The band gaps given here for 10 crystals of space group C2 were obtained by calculation, with LAK as the method and VASP as the code. Before these calculations, the crystal structures had been relaxed with a different method, PBE. The mean atomic mass is taken from the chemical formula and does not depend on the calculations.

```
crystal,band gap (eV),mean atomic mass (u)
Zr3Hf3Ge2O16,4.84,50
YScTa2O8,4.49,52
Si2CO6,6.76,18
Si4GeSnO12,4.35,28
MgSi2SnO7,4.14,28
Ti3Ge3S2O2,0.00,46
NaCrP2S7,2.18,33
InB3O6,3.93,24
Sc2TaNbO8,3.86,41
NaVP2S7,0.97,33
```

No clear connection between the mean atomic mass and the band gap can be seen in these results. Averaged over the 3 crystals that contain sulfur, the band gap is 1.05 eV. For the rest of the table the mean is 4.62 eV.